Values of maximum shift of a host atom and defect formation energy for silicon vacancies

Here 9 silicon vacancies are listed with maximum shift of a host atom and defect formation energy. These values were calculated in VASP 6.6.1 with PBE.

```
crystal	crystal structure	defect	max. shift of a host atom (Å)	defect formation energy (eV)
Hf2TiWSi8	C222	Si vacancy (next to 2 Hf, 9 Si, 2 Ti and 1 W), cell of 23 atoms	1.241	1.5
HfCo2Si2	I4/mmm	Si vacancy, −1.5% biaxial strain in the (001) plane, cell of 24 atoms	0.197	3.3
HfPtSi	half-Heusler	Si vacancy, cell of 23 atoms	0.075	3.4
OsSi	P2_13	Si vacancy, cell of 31 atoms	0.120	1.9
SiC	P3m1	Si vacancy (site 4 of 5), cell of 39 atoms	0.313	6.8
WSi2	I4/mmm	Si vacancy, cell of 26 atoms	0.135	2.5
Si5GeN8	Pm	Si vacancy (site 1 of 5), cell of 27 atoms	0.193	11.2
Si13Ge	R3m	Si vacancy (site 3 of 13), cell of 41 atoms	0.560	3.5
Si3GeO8	C2/m	Si vacancy (site 1 of 2), cell of 35 atoms	0.221	13.7
```

The maximum shift of a host atom ranges from 0.075 Å for the Si vacancy in HfPtSi to 1.241 Å for the Si vacancy in Hf2TiWSi8. No clear link between the maximum shift of a host atom and the defect formation energy appears in these data. No charged defects are considered. The energies assume atoms are exchanged with the pure elements.